Longitudinal speed of sound and elastic constant C11 in crystals of space group P4/mmm

The table below lists 12 crystals of space group P4/mmm. For each crystal it gives the longitudinal speed of sound and elastic constant C11. All values were calculated with PBE in the unnamed code.

\begin{tabular}{lrr}
\hline
crystal & longitudinal speed of sound (km/s) & C11 (GPa) \\
\hline
NaSc2HgTe4 & 3.56 & 101 \\
YCd4BiO4 & 3.70 & 98 \\
ZnSnPF & 3.81 & 50 \\
BaSrPb2O6 & 4.76 & 206 \\
W2SiC & 5.20 & 340 \\
ScPb2SbO6 & 5.47 & 240 \\
HfAl2PbO6 & 6.39 & 327 \\
Sr2GaSbO6 & 6.56 & 283 \\
HfAl2SnO6 & 6.95 & 332 \\
MgHfAl2O6 & 7.64 & 386 \\
TiWC2 & 7.67 & 595 \\
TiNbC2 & 9.35 & 543 \\
\hline
\end{tabular}

Let us start with the longitudinal speed of sound. TiNbC2 has the highest longitudinal speed of sound in the table, at 9.35 km/s. NaSc2HgTe4 has the lowest, at 3.56 km/s. A pattern appears when we sort by longitudinal speed of sound. As the longitudinal speed of sound becomes higher, the elastic constant C11 mostly becomes higher. Some crystals may break the pattern.

Take Sr2GaSbO6 and W2SiC as a counterexample. Their longitudinal speed of sound values are 6.56 km/s and 5.20 km/s. Their elastic constant C11 values are 283 GPa and 340 GPa. So Sr2GaSbO6 has the higher longitudinal speed of sound, but its elastic constant C11 is lower. The table contains 3 crystals that contain carbon. For these, the mean longitudinal speed of sound comes to 7.41 km/s. For all others it comes to 5.43 km/s.